# Densities of states near the Fermi level of crystals of space group I4/mmm

Calculated data: densities of states near the Fermi level of 7 crystals of space group I4/mmm. Method: v2-sregTM. Program: VASP 6.6.1. The crystal structures come from an earlier relaxation with r2SCAN. The column for mean atomic mass is not computed. It is taken from the chemical formula.

| crystal | DOS within 0.2 eV of the Fermi level (states/eV per atom) | mean atomic mass (u) |
|---|---|---|
| TaPd8 | 0.77 | 114.7 |
| Ta2Cu3 | 0.84 | 110.5 |
| V4W3 | 1.02 | 107.9 |
| Nb2Cu3 | 0.65 | 75.3 |
| Ba3SnO4 | 0.26 | 74.3 |
| Ti2Cu3 | 0.66 | 57.3 |
| MoSi2 | 0.08 | 50.7 |

The highest density of states near the Fermi level is that of V4W3, at 1.02 states/eV per atom. The lowest density of states near the Fermi level is that of MoSi2, at 0.08 states/eV per atom. The mean atomic mass follows the density of states near the Fermi level in most cases. A higher density of states near the Fermi level tends to mean a higher mean atomic mass. An example that breaks the trend is V4W3, whose density of states near the Fermi level of 1.02 states/eV per atom is higher than the 0.77 states/eV per atom of TaPd8, but whose mean atomic mass of 107.9 u is lower than the 114.7 u of TaPd8.